Results for crystals of space group P3m1 that contain oxygen: density, band gap, formation energy and effective hole mass

The table below gives the density, band gap, formation energy and effective hole mass of 9 crystals of space group P3m1 that contain oxygen, all calculated with PBEsol in VASP.

\begin{tabular}{lrrrr}
\hline
crystal & density (g/cm³) & band gap (eV) & formation energy (eV/atom) & hole mass (mₑ) \\
\hline
SiGe2PbO8 & 3.139 & 1.242 & -1.5521 & 3.295 \\
SiGeSn2O8 & 2.780 & 1.785 & -1.6317 & 2.575 \\
SrCeO3 & 6.090 & 1.977 & -3.1983 & 2.732 \\
WSi2GeO8 & 2.831 & 2.494 & -2.1694 & 2.136 \\
YSc3Al2O9 & 4.402 & 2.901 & -3.1912 & 2.136 \\
Ba3Sr2Ta2Nb2O15 & 6.876 & 3.046 & -3.0784 & 1.462 \\
GdScO3 & 6.679 & 3.197 & -3.5180 & 0.965 \\
Lu2YSc3O9 & 6.711 & 3.347 & -3.5500 & 0.927 \\
Mg4HfGeO8 & 4.886 & 3.441 & -2.6465 & 3.073 \\
\hline
\end{tabular}

If you compare two crystals, the one with the larger effective hole mass usually has the higher formation energy as well. There are exceptions, such as SrCeO3 compared with WSi2GeO8. The effective hole mass is larger for SrCeO3, at 2.732 mₑ rather than 2.136 mₑ, and yet the formation energy is lower, at −3.1983 eV/atom rather than −2.1694 eV/atom.

The effective hole mass ranges from 0.927 mₑ for Lu2YSc3O9 up to 3.295 mₑ for SiGe2PbO8. Averaged over the 3 crystals that contain scandium, the effective hole mass is 1.343 mₑ. For the others it is 2.546 mₑ.